We calculated the effective hole mass and minimum direct gap of 8 crystals that contain gallium at the LDA level with SIESTA 5.4.2. The values are listed in the table below. Structural relaxation had been carried out with PBEsol before the present calculations. We note that the mean atomic mass follows from the composition and was not computed.

```
crystal,hole mass (mₑ),minimum direct gap (eV),mean atomic mass (u)
AlGaInP3 (P3m1),0.2,1.002,50.74
Al3Ga3In2N8 (Pm),0.5,1.611,39.49
Al2GaInO6 (Cm),2.6,2.744,33.45
Al3Ga2As3P2 (Cm),0.2,1.736,50.71
Ga2CdTe4 (I-4),0.2,1.056,108.89
Al3Ga4N7 (R3m),0.6,2.529,32.71
AlGaP2S8 (C2),0.7,2.099,34.59
Sc2GaN3 (P-3m1),0.7,1.904,33.61
```

On the whole, the effective hole mass tends to be larger where the minimum direct gap is larger. A comparison of Al3Ga4N7 and Sc2GaN3 runs against this tendency. Al3Ga4N7 has the larger minimum direct gap of the two (2.529 eV against 1.904 eV), while its effective hole mass (0.6 mₑ) is smaller than that of Sc2GaN3 (0.7 mₑ).